### Point defects in crystals that contain oxygen: maximum atomic spin moment and maximum gap near the Fermi level

This page collects calculated maximum atomic spin moment and maximum gap near the Fermi level for 8 point defects in crystals that contain oxygen. The calculations used PBE as implemented in SIESTA. The geometries used here were relaxed with LDA in a separate step.

| crystal | crystal structure | defect | max. spin moment of an atom (μB) | max. gap near the Fermi level (eV) |
|---|---|---|---|---|
| ScZnInO4 | R3m | Sc vacancy, cell of 27 atoms | 0.46 | 1.89 |
| ScZnGaO4 | R3m | Ga vacancy, cell of 27 atoms | 0.33 | 2.92 |
| ZrO2 | P4_2/nmc | P-doped, cell of 24 atoms | 0.39 | 1.34 |
| CaZrO3 | P3m1 | Sc-doped, +2% biaxial strain in the (0001) plane, cell of 30 atoms | 0.10 | 3.50 |
| ScIn3O6 | R3 | Cd-doped, cell of 40 atoms | 0.12 | 2.17 |
| Si2N2O | Cmc2_1 | F-doped, cell of 30 atoms | 0.22 | 4.01 |
| Ta2O5 | Cmmm | N-doped, cell of 28 atoms | 0.66 | 0.99 |
| Mg3Zn5O8 | Amm2 | Zn vacancy (site 3 of 3), cell of 31 atoms | 0.36 | 1.78 |

Sorting by maximum atomic spin moment roughly reverses the order by maximum gap near the Fermi level: a larger maximum atomic spin moment mostly goes with a smaller maximum gap near the Fermi level. An exception appears with the Sc vacancy in ScZnInO4, whose maximum atomic spin moment of 0.46 μB exceeds that of P-doped ZrO2 (0.39 μB). Its maximum gap near the Fermi level, 1.89 eV, is nevertheless larger than that of P-doped ZrO2, 1.34 eV.